## Band gaps for a set of crystals that contain silicon

For this part of the work we calculated the band gaps of 17 crystals that contain silicon, using PBE+D3 as implemented in VASP, and the results are collected in the table below. All calculations start from structures that had previously been relaxed with PBE. No calculation stands behind the mean atomic mass, which we obtained from the formula of each crystal.

| crystal | mean atomic mass (u) | band gap (eV) |
|---|---|---|
| SiO2 (C222_1) | 20.03 | 5.52 |
| SiO2 (P3_121) | 20.03 | 5.70 |
| SiO2 (P4_12_12) | 20.03 | 5.43 |
| SiO2 (C2) | 20.03 | 5.64 |
| MgSiO3 (R-3) | 20.08 | 5.78 |
| Na4SiO4 (P-1) | 20.45 | 3.19 |
| Si8GeC7 (Pm) | 23.84 | 0.00 |
| SiGeO4 (P2_1) | 27.45 | 4.08 |
| Si4GeC3 (Cm) | 27.63 | 0.00 |
| Si3Ge3N8 (Pm) | 29.59 | 2.95 |
| Si3SnC4 (P3m1) | 31.38 | 1.09 |
| SnSiO4 (Pmn2_1) | 35.13 | 1.73 |
| Si2GeC (R3m) | 35.20 | 0.00 |
| Be2SiGeAs2P2 (P1) | 41.32 | 0.00 |
| Be4SiGe3As4P4 (Cm) | 44.10 | 0.00 |
| Si2SnC (R3m) | 46.72 | 0.00 |
| SiGeSn2 (C2/m) | 84.53 | 0.00 |

The table suggests that a higher mean atomic mass goes, more often than not, with a smaller band gap. The comparison between SnSiO4 and Si8GeC7 runs the other way. Although the mean atomic mass of SnSiO4 is higher, at 35.13 u against 23.84 u, its band gap is larger, at 1.73 eV against 0.00 eV.

If we group together the 8 crystals that contain oxygen, their mean band gap comes to 4.63 eV, while the other crystals average 0.45 eV. Although the mean atomic mass of MgSiO3 (20.08 u) is very close to that of Na4SiO4 (20.45 u), the two differ clearly in band gap, with 5.78 eV against 3.19 eV.